The band gaps of crystals that contain indium

The following table lists 8 crystals that contain indium together with their band gaps, values that were obtained from QSGW calculations carried out in VASP. Before these calculations were carried out, the crystal structures had been relaxed with a different method, r2SCAN. Whereas the other quantities were calculated, the mean atomic mass is obtained directly from the formula of each crystal.

<table>
<tr><th>crystal</th><th>structure</th><th>band gap (eV)</th><th>mean atomic mass (u)</th></tr>
<tr><td>LiInS2</td><td>I-42d</td><td>4.212</td><td>46</td></tr>
<tr><td>La2AlInO6</td><td>R-3</td><td>7.104</td><td>52</td></tr>
<tr><td>AlInAsP</td><td>P3m1</td><td>1.929</td><td>62</td></tr>
<tr><td>InP</td><td>zinc blende</td><td>1.548</td><td>73</td></tr>
<tr><td>InP</td><td>P4_2/mnm</td><td>1.488</td><td>73</td></tr>
<tr><td>AlInAs2</td><td>P3m1</td><td>1.731</td><td>73</td></tr>
<tr><td>AlInSbAs</td><td>P3m1</td><td>0.937</td><td>85</td></tr>
<tr><td>NbInPt</td><td>half-Heusler</td><td>0.922</td><td>134</td></tr>
</table>

Looking across the table, the band gap is mostly smaller where the mean atomic mass is higher, even if this does not hold for every pair of crystals. La2AlInO6 runs against this tendency: its mean atomic mass of 52 u is higher than that of LiInS2 (46 u), yet its band gap, 7.104 eV, is larger than the 4.212 eV found for LiInS2. The largest band gap in the table is found for La2AlInO6, namely 7.104 eV, and the smallest for NbInPt, namely 0.922 eV.